This table holds calculated defect formation energy and density of states near the Fermi level for 14 silicon vacancies. The calculations used PBEsol and were run in GPAW 26.7.0.

```
crystal      crystal structure                                                                 defect  defect formation energy (eV)  DOS within 0.4 eV of the Fermi level (states/eV per atom)
Si3C                     P-4m2                            Si vacancy (next to 4 Si), cell of 31 atoms                        -1.052                                                       0.12
Si7Sn                     P3m1                             Si vacancy (site 3 of 7), cell of 31 atoms                         2.958                                                       0.19
Si2GeC                    Pmm2                             Si vacancy (next to 2 C), cell of 31 atoms                         1.416                                                       0.20
HfSi2                     Cmcm                   Si vacancy (next to 4 Hf and 4 Si), cell of 29 atoms                         1.747                                                       0.25
HfTi2TaSi8                  Pm                             Si vacancy (site 2 of 8), cell of 23 atoms                         0.589                                                       0.30
Ti2TaNbSi8                  Cm                             Si vacancy (site 5 of 6), cell of 23 atoms                        -0.014                                                       0.30
Pt2Si                     Fmmm  Si vacancy, +1.2% biaxial strain in the (110) plane, cell of 23 atoms                         0.940                                                       0.31
W2Si3Ge                   Cmmm              Si vacancy (next to 2 Ge, 3 Si and 5 W), cell of 23 atoms                         2.471                                                       0.33
YAlSi                     Cmcm                                           Si vacancy, cell of 35 atoms                         1.654                                                       0.33
BaSrSi4                  I-4m2                             Si vacancy (site 1 of 2), cell of 29 atoms                         0.771                                                       0.35
MoSiC2                  P6_3mc                                           Si vacancy, cell of 31 atoms                         4.288                                                       0.40
ZrHf3Ti4Si8                 Pm                             Si vacancy (site 6 of 8), cell of 31 atoms                         2.772                                                       0.47
BaSi2                   P6/mmm                                           Si vacancy, cell of 35 atoms                        -0.292                                                       0.49
Ba3Al2Si2                 Immm                                           Si vacancy, cell of 34 atoms                         2.007                                                       0.61
```

At the top of the density of states near the Fermi level range is the Si vacancy in Ba3Al2Si2 with 0.61 states/eV per atom, and at the bottom is the Si vacancy in Si3C with 0.12 states/eV per atom. Across the table, the density of states near the Fermi level and the defect formation energy vary without a clear pattern between them. The mean density of states near the Fermi level is 0.48 states/eV per atom for the 3 crystals that contain barium and 0.29 states/eV per atom for all other crystals in the table.

I treat the defects as neutral and give their energies for atoms exchanged with the pure elements.